# Results for films with (100) faces: electron affinity and ionisation energy

For 8 films with (100) faces, the electron affinity and ionisation energy were calculated with PBE+D3(BJ) using VASP 6.6.1. The results are collected in the following table. The geometries were taken from an earlier relaxation carried out with PBEsol.

| crystal | crystal structure | film | electron affinity (eV) | ionisation energy (eV) |
|---|---|---|---|---|
| LiMgAs(100) | P4/nmm | 7.9 Å | 3.313 | 3.416 |
| NaZnP(100) | P4/nmm | 12.0 Å | 2.900 | 3.684 |
| CuBiTeO(100) | P4/nmm | 8.0 Å | 3.639 | 3.727 |
| Rb2S3(100) | Cmc2_1 | 3.7 Å | 2.887 | 4.566 |
| Ga3SbAs2(100) | I-4m2 | 10.3 Å | 4.066 | 4.609 |
| Al2GaSb2As(100) | Imm2 | 6.4 Å | 4.866 | 4.959 |
| SiO2(100) | Pna2_1 | 10.2 Å | 4.523 | 6.882 |
| GeO2(100) | rutile | 8.9 Å | 6.137 | 8.407 |

In general, the electron affinity is larger where the ionisation energy is higher, with some exceptions. Not every pair follows the trend, however. Rb2S3(100) has a higher ionisation energy than LiMgAs(100), with 4.566 eV compared with 3.416 eV, but its electron affinity of 2.887 eV is smaller than the 3.313 eV of LiMgAs(100). Dividing the table into the 3 crystals that contain oxygen and the remainder gives mean ionisation energies of 6.339 eV and 4.247 eV, respectively.